### Calculated mean nearest-neighbour distance, lattice parameter b and minimum direct gap of crystals of space group Pnma that contain sulfur

Take 9 crystals of space group Pnma that contain sulfur. Their mean nearest-neighbour distance, lattice parameter b and minimum direct gap, as listed below, were obtained from PBE+D3(BJ) calculations in GPAW.

```
crystal  mean nearest-neighbour distance (Å)   b (Å)  minimum direct gap (eV)
CuPS2                                  2.177  3.4592                     0.33
CuBiS2                                 2.367  3.8944                     0.73
CuSbS2                                 2.331  3.7681                     0.99
YCuS2                                  2.381  3.8836                     1.14
Bi2S3                                  2.687  3.9765                     1.26
SbSI                                   2.709  4.0571                     1.66
SbSBr                                  2.654  3.9293                     1.80
BiSCl                                  2.729  3.9863                     1.86
BiSBr                                  2.768  4.0538                     1.96
```

Put the mean nearest-neighbour distance next to the minimum direct gap. Where the mean nearest-neighbour distance is larger, the minimum direct gap is mostly larger as well. CuBiS2 and CuSbS2 break the pattern. The mean nearest-neighbour distance of CuBiS2 is larger: 2.367 Å against 2.331 Å. But its minimum direct gap is smaller: 0.73 eV against 0.99 eV. Now split the table. 4 crystals contain copper. Their mean minimum direct gap is 0.80 eV. The others average 1.71 eV. In the table, BiSBr has the largest minimum direct gap. That value is 1.96 eV. At the other end sits CuPS2, with 0.33 eV.